The mean nearest-neighbour distance and density of states near the Fermi level shown here for 10 crystals of space group P-6m2 were not measured but calculated, with PBE as implemented in VASP.

| crystal | mean nearest-neighbour distance (Å) | DOS within 0.2 eV of the Fermi level (states/eV per atom) |
|---|---|---|
| TaVBe2C2 | 1.974 | 0.492 |
| NbVN2 | 2.120 | 0.152 |
| YNb3C3 | 2.132 | 0.747 |
| Sc2TaAsN4 | 2.234 | 0.077 |
| La2TaNbN4 | 2.320 | 0.147 |
| Fe2TeS | 2.427 | 1.099 |
| Al4AsPS3 | 2.430 | 0.163 |
| MnCoRh6 | 2.648 | 1.411 |
| LiY6Ag | 3.361 | 1.584 |
| KBa6Sc | 4.226 | 1.996 |

Crystals with a higher density of states near the Fermi level generally also had a larger mean nearest-neighbour distance. This did not hold for TaVBe2C2 and Sc2TaAsN4. The density of states near the Fermi level of TaVBe2C2, 0.492 states/eV per atom, exceeded that of Sc2TaAsN4, 0.077 states/eV per atom, but the mean nearest-neighbour distance of TaVBe2C2 was smaller, at 1.974 Å against 2.234 Å. The highest density of states near the Fermi level in the table was found for KBa6Sc (1.996 states/eV per atom), the lowest for Sc2TaAsN4 (0.077 states/eV per atom). These results did not settle which of the crystals could actually be made. Some of them were purely hypothetical.